### Data set: density, formation energy and minimum direct gap of crystals that contain barium

This data set lists the density, formation energy and minimum direct gap of 18 crystals that contain barium. All values were calculated with PBE in CP2K 2026.2.

| crystal | structure | density (g/cm³) | formation energy (eV/atom) | minimum direct gap (eV) |
|---|---|---|---|---|
| BaSrHf2O6 | Pmm2 | 7.8 | −3.43 | 4.03 |
| BaSr2Hf3O9 | P-3m1 | 7.7 | −3.43 | 3.91 |
| Ba3Zr2HfO9 | P4/mmm | 6.7 | −3.34 | 3.43 |
| BaSrZr2O6 | Cmmm | 5.6 | −3.28 | 3.33 |
| BaSc2HfO6 | R32 | 6.1 | −3.21 | 2.87 |
| BaZrHfSnO6 | R3m | 6.9 | −2.92 | 3.43 |
| BaTi2PbO6 | Amm2 | 6.6 | −2.71 | 2.80 |
| BaSrZrSnO6 | I-4 | 6.1 | −2.70 | 3.64 |
| BaCaO2 | P4/mmm | 4.6 | −2.53 | 2.23 |
| BaTaSbO6 | F-43m | 6.9 | −2.27 | 1.94 |
| BaNaHfBiO6 | F-43m | 7.2 | −2.20 | 0.96 |
| Ba3Sc2S6 | I4/mmm | 3.7 | −2.10 | 1.16 |
| Ba2SI2 | Ibam | 4.0 | −2.00 | 2.86 |
| Ba2SnS4 | Ama2 | 3.9 | −1.45 | 2.37 |
| BaSiN2 | Cmce | 5.1 | −1.18 | 2.93 |
| Ba2IN | R-3m | 5.3 | −1.09 | 1.15 |
| BaCa2AsP | P4mm | 2.9 | −1.07 | 1.84 |
| BaCa2Sb2 | Cmc2_1 | 4.1 | −1.05 | 0.60 |

Ba3Sc2S6 (1.16 eV) and Ba2IN (1.15 eV) are almost matched in minimum direct gap, yet their formation energy differs noticeably, at −2.10 eV/atom and −1.09 eV/atom respectively. As a rule, though not without exception, a larger minimum direct gap is accompanied by a lower formation energy in this set. One counter-example is BaSiN2, whose minimum direct gap of 2.93 eV is larger than the 2.23 eV of BaCaO2. Even so, its formation energy is higher, at −1.18 eV/atom compared with −2.53 eV/atom.

With PBE, volumes generally come out slightly above measured values, and densities slightly below.